Crystals of space group P3m1 that contain selenium: band gaps

Here we give the band gaps of 10 crystals of space group P3m1 that contain selenium. The values come from PBE+D2 calculations in Quantum ESPRESSO. The atomic positions and cells had been relaxed with PBE+D3(BJ) before these runs. Note one point about the mean atomic mass. It is taken from the formula, not calculated.

```
crystal      mean atomic mass (u)  band gap (eV)
Zr2Te3Se                   107.37           0.00
Nb2SeO3                     52.13           0.00
VMo3Se4S4                   65.24           0.00
PdTeSe                     104.33           0.00
Sn4SeS7                     64.85           0.77
Mo2Se3S                     76.81           0.66
In8Te3Se3S2                100.15           0.15
GaIn3Se3S                   85.39           0.47
Mo2TeSe3                    92.74           0.55
Ge2Sn2SeS7                  57.17           0.00
```

For these crystals, the band gap and the mean atomic mass do not seem to be related.

The calculations say nothing about whether each crystal can be made. Some of them exist only on paper.